Effective hole mass and minimum direct gap results for crystals that contain tellurium

The following effective hole mass and minimum direct gap values were obtained from GPAW calculations with GLLB-SC. The set comprised 15 crystals that contain tellurium. Structural relaxation had been done separately, with r2SCAN+rVV10.

\begin{tabular}{lrrr}
\hline
crystal & structure & hole mass (mₑ) & minimum direct gap (eV) \\
\hline
WMoTeSe3 & Cm & 1.113 & 1.5 \\
W2Te2SeS & P3m1 & 0.983 & 1.3 \\
W4TeS7 & R3m & 0.862 & 2.1 \\
IrTe6Br3 & R-3c & 0.653 & 1.9 \\
Ge2TeSe & Pmc2\_1 & 0.554 & 1.2 \\
WTe2 & P6\_3/mmc & 0.451 & 1.3 \\
B2Te3 & R-3c & 0.351 & 0.8 \\
ScGeBi3Te7 & P3m1 & 0.321 & 1.4 \\
ScGe2BiTe5 & P3m1 & 0.251 & 1.2 \\
PbTe & Cmcm & 0.200 & 1.7 \\
GeBi3SbTe7 & P3m1 & 0.176 & 0.9 \\
ScGe2SbTe5 & P3m1 & 0.166 & 0.8 \\
Ge4Te3Se & Pmc2\_1 & 0.156 & 0.9 \\
GeBiSbTe4 & C2/m & 0.135 & 0.9 \\
Ge4Te3S & Pm & 0.120 & 0.4 \\
\hline
\end{tabular}

Crystals with a larger effective hole mass generally had a larger minimum direct gap as well. Ge2TeSe and PbTe went against this trend. Ge2TeSe had the larger effective hole mass of the two (0.554 mₑ against 0.200 mₑ), yet its minimum direct gap was smaller: 1.2 eV against 1.7 eV.

The 4 crystals that contain tungsten had a mean effective hole mass of 0.852 mₑ, the others one of 0.280 mₑ. The largest effective hole mass in the table belonged to WMoTeSe3, at 1.113 mₑ, and the smallest to Ge4Te3S, at 0.120 mₑ.